This table covers 8 crystals of space group Cmm2 that contain oxygen. The columns give band gaps, calculated with LAK in VASP 6.6.1. The crystal structures were relaxed beforehand with PBEsol, a different method. No calculation is needed for the mean atomic mass. The formula gives it.

```
crystal    band gap (eV)  mean atomic mass (u)
Ta2NbVO8            0.00                    53
TaIr2RuO8           0.00                    66
NbIr2RuO8           0.00                    59
W2SiGeO8            0.26                    50
HfTi2VO8            0.54                    38
WMoO6               1.47                    47
Zr2SiGeO8           3.32                    34
Hf2SiGeO8           3.69                    49
```

Sorted by band gap, the crystals show a mostly falling mean atomic mass. A crystal with a larger band gap usually has a lower mean atomic mass. Hf2SiGeO8 and HfTi2VO8 break the trend. The band gap is larger for Hf2SiGeO8 (3.69 eV) than for HfTi2VO8 (0.54 eV). The mean atomic mass is higher for Hf2SiGeO8 (49 u) than for HfTi2VO8 (38 u). Split the table by whether the crystals contain germanium. The 3 that do have a mean band gap of 2.42 eV. The others have a mean of 0.40 eV. These calculations do not show whether all of these crystals can be made. Some exist only on paper.